Calculated band gaps of crystals that contain tellurium

Ran 12 crystals that contain tellurium in GPAW with GLLB-SC. The table lists the resulting band gaps. Relaxation was done separately, with rVV10. Mean atomic mass here is a formula value, not an output of the runs.

| crystal | mean atomic mass (u) | band gap (eV) |
|---|---|---|
| HfTiGe2Te8 (Cm) | 116 | 0.432 |
| GeSnTe3 (P2_1/c) | 115 | 0.470 |
| WMoTe3S (P3m1) | 116 | 0.555 |
| SnPb3TeSe3 (Pm) | 138 | 0.562 |
| Ge2As2Te5 (P-3m1) | 104 | 0.585 |
| ScGe2SbTe5 (P3m1) | 106 | 0.756 |
| Ga4TeSe3 (P3m1) | 80 | 0.779 |
| Ge3SnTeSe3 (Pm) | 88 | 0.798 |
| GeBi4Te7 (P-3m1) | 150 | 0.847 |
| GeSnBi4Te8 (C2/m) | 146 | 0.875 |
| Ge2TeSe (Pmc2_1) | 88 | 1.063 |
| MoTe2 (P6_3/mmc) | 117 | 1.171 |

The band gap of MoTe2 is the largest here, 1.171 eV. That of HfTiGe2Te8 is the smallest, 0.432 eV. In this table, band gap does not track mean atomic mass in any visible way.